We calculated the band gaps of 7 crystals that contain mercury with PBE+D3, using GPAW 26.7.0. The results are shown in the table below. The atomic positions and cell shapes come from an earlier relaxation with r2SCAN. Unlike the other columns, the mean atomic mass needs no calculation of this kind. We can work it out from the formula alone.

| crystal | mean atomic mass (u) | band gap (eV) |
|---|---|---|
| Zn2CdHgS4 (P3m1) | 71.5 | 0.711 |
| CdHgSeS (R3m) | 106.0 | 0.000 |
| HgS (wurtzite) | 116.3 | 0.000 |
| BaHgPb (C2/m) | 181.7 | 0.000 |
| Cd5HgS6 (Cm) | 79.6 | 0.802 |
| Zn2CdHg2S5 (Imm2) | 80.5 | 0.651 |
| CdHgS2 (Pmc2_1) | 94.3 | 0.331 |

Comparing any two crystals in the table, the one with the larger band gap will usually have the lower mean atomic mass. This is a general pattern rather than a rule without exceptions. One exception is given by Cd5HgS6 and Zn2CdHgS4, with values of band gap of 0.802 eV and 0.711 eV and values of mean atomic mass of 79.6 u and 71.5 u. Here the crystal with the larger band gap, Cd5HgS6, has the higher mean atomic mass.

Keep in mind that PBE+D3 usually gives band gaps that are smaller than measured band gaps.